## Calculated mean nearest-neighbour distance and band gap for sheets that contain bismuth

Below are the mean nearest-neighbour distance and band gap of 7 sheets that contain bismuth. Each value comes from a PBEsol calculation carried out in VASP.

| crystal | mean nearest-neighbour distance (Å) | band gap (eV) |
|---|---|---|
| BiSbN2F2 | 2.0761 | 1.8 |
| InBiPF | 2.5273 | 0.5 |
| BiPN2F2 | 1.6787 | 2.6 |
| Bi6Te6SeS2 | 3.0081 | 0.9 |
| GaBiTeSe2 | 2.6950 | 0.0 |
| BiSb3TeSe2S3 | 2.7225 | 0.7 |
| BiAsN2F2 | 1.8206 | 2.4 |

Crystals with a larger band gap tend to have a smaller mean nearest-neighbour distance. Bi6Te6SeS2 and InBiPF provide a counterexample. The band gap of Bi6Te6SeS2 is larger (0.9 eV against 0.5 eV), but the mean nearest-neighbour distance of Bi6Te6SeS2 is larger (3.0081 Å against 2.5273 Å). Among these crystals, BiPN2F2 has the smallest mean nearest-neighbour distance, 1.6787 Å, and Bi6Te6SeS2 the largest, 3.0081 Å.